**Crystals of space group Ima2 that contain indium: lattice parameter b and volume per atom**

Collected below are 8 crystals of space group Ima2 that contain indium and their lattice parameter b and volume per atom, each value the result of a PET-OMAD-S calculation in UPET 0.3.1.

| crystal | b (Å) | volume per atom (Å³) |
|---|---|---|
| ZrHfIn | 6.941 | 22.1 |
| Al2GaInAsP3 | 7.946 | 22.1 |
| GaInTeSe | 8.161 | 26.7 |
| In2AsP | 8.464 | 26.8 |
| GaInSbP | 8.456 | 26.8 |
| GaInSbAs | 8.606 | 28.4 |
| InTlTeSe | 8.249 | 29.5 |
| GaInSb2 | 8.949 | 31.5 |

GaInSb2 tops the list for lattice parameter b with 8.949 Å, while ZrHfIn comes last with 6.941 Å. By and large, the larger the volume per atom, the larger the lattice parameter b. Not every pair fits. With a volume per atom of 29.5 Å³, InTlTeSe is ahead of In2AsP at 26.8 Å³, but its lattice parameter b of 8.249 Å is smaller than the 8.464 Å of In2AsP. Split the table in two. The 3 crystals that contain antimony average 8.670 Å in lattice parameter b, the remainder 7.952 Å.